Below are 15 crystals with the cubic perovskite structure with their longitudinal speed of sound and lattice parameter a, all computed with LDA using VASP.

```
crystal  longitudinal speed of sound (km/s)   a (Å)
RbAgF3                                4.588  4.2546
NaMoSe3                               4.709  4.9084
BaPbO3                                5.143  4.2528
KZnF3                                 5.968  3.9817
PbZrO3                                5.978  4.1141
NaMoS3                                6.295  4.6591
ZrSnO3                                6.806  4.1028
BaFeO3                                6.879  3.8654
NaTaO3                                7.392  3.9248
TiSnO3                                7.396  3.8706
LiTaO3                                7.500  3.9108
SrZrO3                                7.513  4.1030
TiGeO3                                8.143  3.8105
SrTiO3                                8.334  3.8616
NaMoO3                                8.634  3.8356
```

Of all entries, NaMoO3 reaches the highest longitudinal speed of sound, 8.634 km/s, while RbAgF3 has the lowest longitudinal speed of sound, 4.588 km/s. In this table, a larger lattice parameter a usually comes with a lower longitudinal speed of sound. An exception: SrZrO3 has a larger lattice parameter a than BaFeO3 (4.1030 Å against 3.8654 Å), yet its longitudinal speed of sound is higher (7.513 km/s against 6.879 km/s). A further exception is NaMoS3 compared with BaPbO3. The lattice parameter a of NaMoS3 (4.6591 Å) is larger than that of BaPbO3 (4.2528 Å), but its longitudinal speed of sound (6.295 km/s) is higher than that of BaPbO3 (5.143 km/s). Going down the group in NaMoO3 8.634 km/s, NaMoS3 6.295 km/s, NaMoSe3 4.709 km/s, each substitution decreases the longitudinal speed of sound.